## Table of shear modulus, density and transverse speed of sound for crystals that contain boron

The following table gives calculated values of shear modulus, density and transverse speed of sound for 7 crystals that contain boron. All calculations used LDA and were run in CP2K 2026.2.

```
crystal           shear modulus (GPa)  density (g/cm³)  transverse speed of sound (km/s)
InBP2 (R3m)                      44.3              4.4                               3.2
Al2BAs2P (I-4m2)                 58.2              3.7                               4.0
B2SbAs (P-4m2)                  109.5              5.9                               4.3
GaBP2 (P3m1)                     86.0              3.9                               4.7
B3SbAsP (P3m1)                  122.2              5.1                               4.9
AlB3As2P2 (Fmm2)                100.8              4.0                               5.1
B4As3N (P-43m)                  158.5              5.3                               5.5
```

In general, the higher the shear modulus, the higher the density, although the trend is not strict. An exception: GaBP2 has a higher shear modulus than InBP2 (86.0 GPa and 44.3 GPa), but the density of GaBP2, 3.9 g/cm³, is lower than that of InBP2, 4.4 g/cm³. The density is highest for B2SbAs and lowest for Al2BAs2P, at 5.9 g/cm³ and 3.7 g/cm³ respectively.